Survey of formation energy and volume per atom across crystals of space group Pmm2 that contain silicon

The 10 crystals of space group Pmm2 that contain silicon considered here were each calculated with PBEsol, using VASP 6.6.1, and their formation energy and volume per atom are collected in the table.

\begin{tabular}{lrr}
\hline
crystal & formation energy (eV/atom) & volume per atom (Å³) \\
\hline
TiTa2NbSi4 & -0.4190 & 15.3 \\
Ni7PtSi4 & -0.5654 & 11.2 \\
VW3Si4 & -0.1845 & 14.3 \\
Si5Ge2Pb5 & 0.3551 & 28.2 \\
NbNiSi2 & -0.4251 & 13.6 \\
Hf3Si2Ge2SnO16 & -2.6231 & 10.5 \\
TiTaSi2 & -0.4640 & 14.8 \\
W3MoSi7Ge & -0.4260 & 13.5 \\
TiTa2MoSi4 & -0.3926 & 15.1 \\
Ti2NbVPdSi3 & -0.5375 & 14.1 \\
\hline
\end{tabular}

The data suggest a general tendency: where the volume per atom is larger, the formation energy is usually higher too. TiTa2NbSi4 and VW3Si4 go against this tendency. TiTa2NbSi4 has the larger volume per atom of the two (15.3 Å³ against 14.3 Å³). Yet its formation energy is lower: -0.4190 eV/atom against -0.1845 eV/atom. The tendency is also not borne out by TiTaSi2 and NbNiSi2. In this case the crystal with the larger volume per atom, TiTaSi2 at 14.8 Å³ versus 13.6 Å³, has the lower formation energy, -0.4640 eV/atom against -0.4251 eV/atom. The largest volume per atom in the table belongs to Si5Ge2Pb5, with 28.2 Å³. At the other end of the range lies Hf3Si2Ge2SnO16, with 10.5 Å³.